Crystals of space group I4/mmm: Young's modulus and Poisson's ratio

Below are the Young's modulus and Poisson's ratio of 11 crystals of space group I4/mmm, each calculated with SevenNet-l3i5 using SevenNet.

```
crystal        Young's modulus (GPa)  Poisson's ratio
Sc4AlN5                        341.0           0.2263
Sc2AlN3                        338.4           0.2372
Ba4ZrTiSn2O12                  227.7           0.2428
Sc2GaN3                        299.1           0.2499
Sc2InN3                        271.8           0.2557
Fe2CoNi                        194.3           0.3288
Fe2Ni                          166.2           0.3334
Hf2TiN2O                       224.9           0.3467
Ni3Os                          277.9           0.3602
Ta3NbIr4                       170.1           0.3967
Cd4CCl4                         27.7           0.4233
```

The highest Poisson's ratio in the table belongs to Cd4CCl4, at 0.4233, and the lowest to Sc4AlN5, at 0.2263. Where the Young's modulus is higher, the Poisson's ratio is usually lower. Ni3Os and Fe2CoNi do not fit the tendency. With 277.9 GPa against 194.3 GPa, Ni3Os has the higher Young's modulus, while its Poisson's ratio of 0.3602 is higher than the 0.3288 of Fe2CoNi.